Minimum direct gap, shear modulus, Poisson's ratio and elastic constant C44 for crystals that contain chlorine

For 7 crystals that contain chlorine, CP2K 2026.2 calculations at the PBE+D3 level give the minimum direct gap, shear modulus, Poisson's ratio and elastic constant C44 shown below.

| crystal | structure | minimum direct gap (eV) | shear modulus (GPa) | Poisson's ratio | C44 (GPa) |
|---|---|---|---|---|---|
| SnPbCl6 | R3 | 2.4 | 5 | 0.3325 | 6.53 |
| CsRbCl2 | R-3m | 4.7 | 6 | 0.2729 | 9.20 |
| RbCl | rock salt | 4.7 | 7 | 0.2650 | 4.79 |
| AgCl | rock salt | 2.9 | 9 | 0.4167 | 6.24 |
| KCl | rock salt | 5.0 | 9 | 0.2533 | 6.53 |
| NaCl | rock salt | 5.0 | 15 | 0.2357 | 12.70 |
| LiCl | rock salt | 6.4 | 25 | 0.2088 | 27.72 |

The Poisson's ratio is highest for AgCl, at 0.4167, and lowest for LiCl, at 0.2088. A higher Poisson's ratio tends to go with a smaller minimum direct gap.

AgCl and SnPbCl6 break the pattern. The Poisson's ratio of AgCl is higher (0.4167 against 0.3325), but its minimum direct gap is larger (2.9 eV against 2.4 eV). Poisson's ratio rises at each step down the group: LiCl 0.2088, NaCl 0.2357, KCl 0.2533, RbCl 0.2650.